For 10 crystals that contain tin, we collect here the effective hole mass and band gap as calculated with LDA using PySCF 2.15.1. Before these calculations, all structures were relaxed with rev-vdW-DF2.

\begin{tabular}{lrrr}
\hline
crystal & structure & hole mass (mₑ) & band gap (eV) \\
\hline
SnSe & Pnma & 0.2 & 0.422 \\
GeSnSe2 & P2\_1/m & 0.2 & 0.438 \\
Ge3SnTe2S2 & Pm & 0.7 & 0.461 \\
GeSnSeS & Pm & 0.3 & 0.524 \\
GeSnSeS & P2\_1/m & 0.3 & 0.565 \\
GeSnS2 & Pmn2\_1 & 0.3 & 0.731 \\
SnS & Pnma & 0.3 & 0.750 \\
PbSnS2 & Pmn2\_1 & 0.3 & 0.875 \\
Ge3SnO4 & Pm & 0.6 & 0.904 \\
Ge3Sn5O8 & Cm & 1.6 & 1.305 \\
\hline
\end{tabular}

The band gap spans from 0.422 eV for SnSe up to 1.305 eV for Ge3Sn5O8. There is a general trend for the band gap to be larger where the effective hole mass is larger. Still, there are departures from the trend, such as Ge3SnTe2S2 and SnS. Here Ge3SnTe2S2 has the larger effective hole mass, at 0.7 mₑ against 0.3 mₑ, while its band gap is smaller, at 0.461 eV against 0.750 eV. Of the crystals in the table, 4 contain selenium. Their mean band gap is 0.487 eV, against 0.838 eV for the others.

As a rule, LDA gives band gaps that are smaller than the measured values. It is worth keeping in mind that such calculations say nothing about whether every one of these crystals can be made. Some are known only on paper.